I ran MACE-MPA-0 calculations in MACE for 9 crystals of space group Pnma, and the table gives the resulting bulk modulus, Young's modulus, density and maximum zone-centre phonon frequency without LO shift.

| crystal | bulk modulus (GPa) | Young's modulus (GPa) | density (g/cm³) | max. phonon at Γ, no LO shift (cm⁻¹) |
|---|---|---|---|---|
| Co2NiB | 231.98 | 246 | 8.28 | 621.22 |
| Nb3C2 | 249.38 | 249 | 8.02 | 517.65 |
| ScAlAs2 | 59.13 | 75 | 4.57 | 285.01 |
| Ca3GeS | 39.50 | 50 | 2.63 | 247.56 |
| ZnTeO4 | 48.07 | 50 | 4.96 | 769.27 |
| CdAl2O4 | 156.09 | 145 | 5.05 | 811.40 |
| SrGaBO4 | 111.18 | 134 | 4.57 | 1220.99 |
| GaSnBO4 | 70.55 | 98 | 4.93 | 1228.79 |
| CuPSe | 53.68 | 49 | 4.88 | 372.77 |

- Co2NiB had the highest density in the table (8.28 g/cm³), and Ca3GeS had the lowest density (2.63 g/cm³).
- Crystals with a higher bulk modulus mostly had a higher density as well.
- One exception was SrGaBO4: its bulk modulus was higher than that of ZnTeO4 (111.18 GPa against 48.07 GPa), yet its density was lower (4.57 g/cm³ against 4.96 g/cm³).